**Calculated formation energy, maximum zone-centre phonon frequency without LO shift and minimum optical phonon frequency for crystals that contain silicon**

For 9 crystals that contain silicon we have calculated the formation energy, maximum zone-centre phonon frequency without LO shift and minimum optical phonon frequency with PET-MAD-S 1.6, and the runs were done in UPET. The results are tabulated below. Mean atomic masses are worked out from the formulae alone and are not part of the computed results.

```json
[
  {"crystal": "ZnAg2SiH8", "structure": "P3m1", "formation energy (eV/atom)": 0.40, "max. phonon at Γ, no LO shift (cm⁻¹)": 2224, "mean atomic mass (u)": 26, "min. optical phonon at Γ (cm⁻¹)": -1039.2},
  {"crystal": "ZrTiSi2", "structure": "Pmm2", "formation energy (eV/atom)": -0.54, "max. phonon at Γ, no LO shift (cm⁻¹)": 386, "mean atomic mass (u)": 49, "min. optical phonon at Γ (cm⁻¹)": -87.1},
  {"crystal": "LaAg3Si2", "structure": "P6/mmm", "formation energy (eV/atom)": -0.10, "max. phonon at Γ, no LO shift (cm⁻¹)": 253, "mean atomic mass (u)": 86, "min. optical phonon at Γ (cm⁻¹)": -57.7},
  {"crystal": "Si9GeSn6", "structure": "R3m", "formation energy (eV/atom)": 0.14, "max. phonon at Γ, no LO shift (cm⁻¹)": 473, "mean atomic mass (u)": 65, "min. optical phonon at Γ (cm⁻¹)": 23.0},
  {"crystal": "Si7Pb3", "structure": "R3m", "formation energy (eV/atom)": 0.37, "max. phonon at Γ, no LO shift (cm⁻¹)": 474, "mean atomic mass (u)": 82, "min. optical phonon at Γ (cm⁻¹)": 31.9},
  {"crystal": "TaNbSi2", "structure": "P-6m2", "formation energy (eV/atom)": 0.11, "max. phonon at Γ, no LO shift (cm⁻¹)": 464, "mean atomic mass (u)": 83, "min. optical phonon at Γ (cm⁻¹)": 62.9},
  {"crystal": "TaSi7C8", "structure": "R3m", "formation energy (eV/atom)": -0.26, "max. phonon at Γ, no LO shift (cm⁻¹)": 892, "mean atomic mass (u)": 30, "min. optical phonon at Γ (cm⁻¹)": 72.0},
  {"crystal": "Ti2WSi6", "structure": "C2/m", "formation energy (eV/atom)": -0.34, "max. phonon at Γ, no LO shift (cm⁻¹)": 393, "mean atomic mass (u)": 50, "min. optical phonon at Γ (cm⁻¹)": 140.0},
  {"crystal": "NbMo2Si6", "structure": "C2/m", "formation energy (eV/atom)": -0.45, "max. phonon at Γ, no LO shift (cm⁻¹)": 404, "mean atomic mass (u)": 50, "min. optical phonon at Γ (cm⁻¹)": 167.1}
]
```

Of the crystals listed, ZnAg2SiH8 has the highest maximum zone-centre phonon frequency without LO shift, at 2224 cm⁻¹, whilst LaAg3Si2 has the lowest, at 253 cm⁻¹. Where the maximum zone-centre phonon frequency without LO shift is higher, the formation energy is mostly higher as well, though not in every case. It does not hold for NbMo2Si6 against LaAg3Si2: maximum zone-centre phonon frequency without LO shift 404 cm⁻¹ against 253 cm⁻¹, but formation energy -0.45 eV/atom against -0.10 eV/atom, so the formation energy of NbMo2Si6 is lower. TaSi7C8 and Si9GeSn6 also break the pattern. Although TaSi7C8 has a higher maximum zone-centre phonon frequency without LO shift than Si9GeSn6 (892 cm⁻¹ and 473 cm⁻¹ respectively), its formation energy is lower: -0.26 eV/atom, compared with 0.14 eV/atom.

Phonon frequencies listed as negative are imaginary frequencies written in the usual way, and they show that this form of the structure is not stable.